**Calculated density and volume per atom of crystals that contain phosphorus**

We report here the density and volume per atom of 21 crystals that contain phosphorus, as calculated at the PBEsol level in VASP 6.6.1. The column for mean atomic mass requires no calculation, since it is fixed by the formula of each crystal.

| crystal | structure | density (g/cm³) | volume per atom (Å³) | mean atomic mass (u) |
|---|---|---|---|---|
| In8Sb3As4P | R3m | 5.5 | 30.2 | 100.91 |
| Al3In5Sb4As2P2 | Cm | 5.0 | 28.3 | 84.62 |
| TlAgSn2P4 | I-4 | 5.6 | 24.9 | 84.20 |
| In2AsP | Ima2 | 5.2 | 26.8 | 83.88 |
| LiTaTlP3 | Ama2 | 7.1 | 19.0 | 80.87 |
| TaNb2P3 | Cc | 8.2 | 15.5 | 76.61 |
| TaNb4P5 | Amm2 | 7.5 | 15.6 | 70.74 |
| GaNi6SnP | P-6 | 8.7 | 12.1 | 63.51 |
| Cu4SiSn3P8 | C2 | 4.6 | 19.9 | 55.39 |
| Ba3SrLi4P4 | C2/m | 3.8 | 23.9 | 54.27 |
| Ni3P | I-4 | 8.1 | 10.6 | 51.76 |
| RbTi2PC | P4mm | 3.3 | 22.6 | 44.84 |
| Mg3SbAsP4 | P-43m | 3.0 | 23.8 | 43.72 |
| Li2Fe2AsP | P4mm | 4.7 | 13.5 | 38.58 |
| Al2Ga4PN5 | P1 | 4.9 | 12.4 | 36.16 |
| AlGaP2S8 | C2 | 2.7 | 21.7 | 34.59 |
| B6As3P2N | P3m1 | 4.3 | 11.7 | 30.47 |
| Al10GaInP6N6 | P1 | 3.3 | 15.2 | 30.18 |
| Al5P4N | Imm2 | 2.5 | 18.0 | 27.28 |
| LiFePO4 | Pnma | 3.7 | 10.2 | 22.54 |
| MgBe2PN | C2/m | 2.7 | 10.7 | 17.46 |

At 30.2 Å³, the volume per atom of In8Sb3As4P is the largest in the set. The smallest value, 10.2 Å³, belongs to LiFePO4. In general, the mean atomic mass tends to be higher where the volume per atom is larger.

This tendency is not without exceptions. AlGaP2S8 has a larger volume per atom than GaNi6SnP (21.7 Å³ against 12.1 Å³), yet its mean atomic mass is lower (34.59 u against 63.51 u). Al5P4N also departs from the trend when compared with Ni3P, as it combines a larger volume per atom (18.0 Å³ versus 10.6 Å³) with a lower mean atomic mass (27.28 u versus 51.76 u). TaNb2P3 and Al10GaInP6N6 are almost indistinguishable in volume per atom (15.5 Å³ against 15.2 Å³), yet their mean atomic mass differs substantially, being 76.61 u for TaNb2P3 and 30.18 u for Al10GaInP6N6. Crystals that contain antimony, of which there are 3, show a mean volume per atom of 27.4 Å³, against 16.9 Å³ for the rest of the table. Whether all of these crystals can be prepared is not something the present calculations can decide, and several exist only on paper.